Table of volumes per atom for crystals of space group Amm2 that contain germanium

I ran PBE calculations in VASP for 18 crystals of space group Amm2 that contain germanium, and the table collects the resulting volumes per atom. The mean atomic mass column comes from the chemical formula alone, not from the calculations.

\begin{tabular}{lrr}
\hline
crystal & mean atomic mass (u) & volume per atom (Å³) \\
\hline
Mn3Ni3Ge2 & 61 & 11.965 \\
GePN3 & 29 & 12.068 \\
NiIrGe & 108 & 13.726 \\
CrWSi2Ge2 & 73 & 13.866 \\
WMoSi3Ge & 73 & 14.068 \\
HfGeO3 & 60 & 14.130 \\
Pd5PtSi2Ge & 95 & 14.950 \\
TaMoSi2Ge2 & 80 & 15.051 \\
Zn3AlPt3Ge & 110 & 15.176 \\
NiPt2Ge2 & 119 & 15.565 \\
Ti3Pd2PtGe3 & 85 & 15.896 \\
LaNbGe2O6 & 47 & 17.496 \\
ZrTiGe2 & 71 & 17.885 \\
Si14GeSn & 37 & 21.412 \\
Ge15C & 69 & 22.169 \\
Si2Ge3Sn2C & 65 & 22.320 \\
ZrSi3Ge4 & 58 & 23.955 \\
Si8GeSn6C & 64 & 24.122 \\
\hline
\end{tabular}

At the top end of the volume per atom column sits Si8GeSn6C with 24.122 Å³. At the bottom end sits Mn3Ni3Ge2 with 11.965 Å³. For these crystals, knowing the volume per atom does not help much in guessing the mean atomic mass. If you take only the 3 crystals that contain carbon, their mean volume per atom is 22.870 Å³. For the others it is 15.814 Å³.